## Computed lattice parameter c, density and volume per atom of crystals of space group Pmn2_1 that contain germanium

The table lists the lattice parameter c, density and volume per atom of 9 crystals of space group Pmn2_1 that contain germanium, calculated at the PBEsol level with CP2K.

| crystal | c (Å) | density (g/cm³) | volume per atom (Å³) |
|---|---|---|---|
| SiGeO4 | 4.314 | 5.17 | 8.818 |
| HfGeO4 | 4.606 | 7.95 | 10.967 |
| IrGeP | 6.108 | 10.25 | 15.972 |
| NiPtGe2 | 5.991 | 10.93 | 15.160 |
| NiPdGe2 | 6.027 | 8.63 | 14.925 |
| PtIrGe2 | 6.217 | 13.81 | 16.006 |
| NiRuSiGe | 6.293 | 8.01 | 13.500 |
| TiGeO4 | 4.540 | 5.07 | 10.069 |
| NiPtSiGe | 5.900 | 10.24 | 14.367 |

The density generally follows the volume per atom, being higher in crystals whose volume per atom is larger. One departure from the trend concerns IrGeP and NiPtGe2: the volume per atom of IrGeP is larger (15.972 Å³ versus 15.160 Å³), yet its density (10.25 g/cm³) is lower than that of NiPtGe2 (10.93 g/cm³). In units of g/cm³, the density is 1.6605 times the mean atomic mass in u divided by the volume per atom in Å³. Separating the 3 crystals that contain oxygen from the rest gives mean density values of 6.06 g/cm³ and 10.31 g/cm³, respectively.